## A table of formation energy and volume per atom for crystals of four elements

Using VASP with PBEsol, the formation energy and volume per atom were calculated for 14 crystals of four elements, and the table below gives the values. No calculation is needed for the mean atomic mass, which is given by the formula.

| crystal | structure | formation energy (eV/atom) | mean atomic mass (u) | volume per atom (Å³) |
|---|---|---|---|---|
| LaYGe2O7 | C2 | −2.69 | 44.1 | 14.64 |
| Mg2ZnCuO4 | P4/mmm | −1.90 | 30.2 | 9.38 |
| Na2Nb3TeS6 | P-62m | −1.17 | 53.7 | 20.27 |
| InCdCuO3 | P3m1 | −0.96 | 56.5 | 12.17 |
| Sr2TaAlTe6 | C2/m | −0.67 | 114.9 | 30.90 |
| Zn3Cd3Se2S4 | P3m1 | −0.65 | 68.3 | 23.08 |
| Ti5Ni2PdSi8 | Pm | −0.61 | 43.0 | 13.85 |
| V4Ni4Si3Ge | Pm | −0.58 | 49.6 | 12.06 |
| ZrPtSn2Se8 | C2/m | −0.55 | 96.3 | 25.19 |
| Hf2CoCuSn2 | P3m1 | −0.45 | 119.5 | 17.79 |
| TaNbW2Se8 | Pm | −0.43 | 106.1 | 20.14 |
| MoSnTe2S2 | Imm2 | −0.32 | 89.0 | 27.34 |
| SbAsTe2S | R3m | 0.03 | 96.8 | 26.12 |
| HfSi3Ge2C2 | Pmm2 | 0.15 | 54.0 | 15.80 |

In most cases, a crystal with a larger volume per atom also has a higher mean atomic mass. Against this trend, MoSnTe2S2 has a larger volume per atom than Hf2CoCuSn2 (27.34 Å³ and 17.79 Å³), but a mean atomic mass that is lower, 89.0 u as opposed to 119.5 u. Close in volume per atom (20.27 Å³ and 20.14 Å³), the crystals Na2Nb3TeS6 and TaNbW2Se8 are far apart in mean atomic mass, at 53.7 u and 106.1 u.